### A table of gap between filled and empty levels and maximum atomic spin moment for point defects in crystals that contain oxygen

This table covers 16 point defects in crystals that contain oxygen. The gap between filled and empty levels and maximum atomic spin moment shown for each were computed with HSEsol, and the runs were done in the unnamed code. The structures used here come from an earlier relaxation with r2SCAN.

\begin{tabular}{lrrrr}
\hline
crystal & crystal structure & defect & gap between filled and empty levels (eV) & max. spin moment of an atom (μB) \\
\hline
ScInSi2O7 & C2 & In interstitial, cell of 34 atoms & 1.116 & 0.075 \\
La4Zr3HfO14 & R-3m & F-doped, cell of 44 atoms & 1.512 & 0.084 \\
ZrHfO4 & P-4m2 & 25\% Y & 0.000 & 0.087 \\
Sc3GaO6 & R-3 & Pb-doped, cell of 40 atoms & 1.058 & 0.183 \\
CsPH2O4 & P2\_1 & 25\% Sn & 0.063 & 0.214 \\
K2CO3 & C2/c & 25\% B & 1.408 & 0.230 \\
La2O3 & Ia-3 & La vacancy (site 2 of 2), cell of 39 atoms & 0.144 & 0.256 \\
InGaZnO4 & R3m & Hg-doped, cell of 28 atoms & 0.952 & 0.282 \\
CaSeO4 & I4\_1/a & Ca vacancy, cell of 23 atoms & 0.451 & 0.390 \\
SrSnO3 & Imma & 4.17\% P & 1.378 & 0.471 \\
TaNbO5 & Pm & N-doped, cell of 28 atoms & 2.163 & 0.635 \\
VSeO4 & P2\_1/c & O vacancy (next to 1 Se and 2 V), cell of 47 atoms & 1.964 & 0.725 \\
Ba3Zr2O7 & I4/mmm & Zr vacancy, cell of 23 atoms & 0.000 & 0.885 \\
CrReO4 & P-43m & 12.5\% N & 0.557 & 3.257 \\
MnAlO3 & P-1 & N-doped, cell of 30 atoms & 2.445 & 3.275 \\
MnHO2 & P2\_1/c & Cl-doped, cell of 32 atoms & 0.742 & 4.047 \\
\hline
\end{tabular}

With almost equal maximum atomic spin moment (3.257 μB for CrReO4 with 12.5% N, 3.275 μB for N-doped MnAlO3), these two still differ clearly in gap between filled and empty levels: 0.557 eV against 2.445 eV. In this table there is no clear relation between the maximum atomic spin moment and the gap between filled and empty levels.